For 10 films that contain platinum, the mean nearest-neighbour distance and surface energy are given in the following table. The values were obtained from calculations with PET-OMAD-S in UPET.

| crystal | crystal structure | film | mean nearest-neighbour distance (Å) | surface energy (J/m²) |
|---|---|---|---|---|
| PtRhPb4(110) | Cmme | 7.6 Å | 2.7816 | 0.66 |
| In2Pt(110) | antifluorite | 4.5 Å | 2.7067 | 0.93 |
| AuPtSn2(11-20) | P-3m1 | 4.3 Å | 2.6684 | 0.79 |
| MgPtSb(110) | half-Heusler | 9.0 Å | 2.6326 | 0.96 |
| AuPt(11-20) | WC type | 4.2 Å | 2.6322 | 1.73 |
| Zn2PdPt(001) | Cmcm | 4.0 Å | 2.6016 | 1.59 |
| HfPtGe2(100) | Pmn2_1 | 7.7 Å | 2.5728 | 1.45 |
| PtGe2(010) | Pnnm | 15.5 Å | 2.4789 | 1.23 |
| PtGe(100) | Pnma | 11.4 Å | 2.4752 | 1.49 |
| ZrPtSi(110) | half-Heusler | 4.3 Å | 2.4600 | 1.99 |

The highest surface energy in the table is found for ZrPtSi(110) (1.99 J/m²), and the lowest surface energy for PtRhPb4(110) (0.66 J/m²). When the crystals are compared in pairs, the one with the higher surface energy usually has the smaller mean nearest-neighbour distance. An exception to this tendency is formed by AuPt(11-20) and PtGe2(010). The surface energy of AuPt(11-20) is higher (1.73 J/m² against 1.23 J/m²), yet its mean nearest-neighbour distance (2.6322 Å) is larger than that of PtGe2(010) (2.4789 Å).